For 14 selenium-doped crystals I computed substitution energy and gap between filled and empty levels at the PBEsol level in the unnamed plane-wave code. The table gives the values.

| crystal | crystal structure | defect | substitution energy (eV) | gap between filled and empty levels (eV) |
|---|---|---|---|---|
| Cs2PtIBr3 | Amm2 | Se-doped, cell of 28 atoms | 1.608 | 0.09 |
| Mg3BN3 | P6_3/mmc | Se-doped, cell of 56 atoms | 1.567 | 0.00 |
| MgGeAs2 | I-42d | Se-doped, cell of 32 atoms | 1.666 | 0.33 |
| ScVO4 | I4_1/amd | Se-doped, cell of 36 atoms | 4.737 | 1.70 |
| LiCl | Immm | Se-doped, +1.5% biaxial strain in the (110) plane, cell of 54 atoms | 3.496 | 0.15 |
| La2O3 | P-3m1 | Se-doped, cell of 45 atoms | 4.913 | 3.16 |
| Sr3Ti2O7 | I4/mmm | Se-doped, cell of 48 atoms | 5.295 | 1.31 |
| GaAs | Pa-3 | Se-doped, cell of 32 atoms | -0.013 | 0.00 |
| Cs3Rb3IBr2Cl3 | Cmm2 | Se-doped, cell of 36 atoms | 2.933 | 0.00 |
| Sr3Si2Sb4 | C2/c | Se-doped, cell of 36 atoms | -1.185 | 0.00 |
| ZnO | rock salt | Se-doped, cell of 54 atoms | 4.044 | 0.50 |
| Cd2Si2As3P | C2 | Se-doped, cell of 32 atoms | 0.605 | 0.00 |
| Nb2W2MoS10 | – | Se-doped, sheet, cell of 30 atoms | 0.419 | 0.00 |
| Ta2O5 | Cmmm | Se-doped, cell of 42 atoms | 4.678 | 1.45 |

I separated the 5 crystals that contain oxygen from the rest. Their mean gap between filled and empty levels is 1.62 eV, that of the rest 0.06 eV. As a rule, the substitution energy is higher where the gap between filled and empty levels is larger, though not in every case. An exception is Se-doped Cs2PtIBr3: its gap between filled and empty levels (0.09 eV) is larger than that of Se-doped Cs3Rb3IBr2Cl3 (0.00 eV), yet its substitution energy (1.608 eV) is lower than that of Se-doped Cs3Rb3IBr2Cl3 (2.933 eV). I record a further deviation for Se-doped ScVO4 relative to Se-doped Sr3Ti2O7: the gap between filled and empty levels of Se-doped ScVO4 (1.70 eV) is larger than that of Se-doped Sr3Ti2O7 (1.31 eV), whereas the substitution energy of Se-doped ScVO4 (4.737 eV) is lower than that of Se-doped Sr3Ti2O7 (5.295 eV).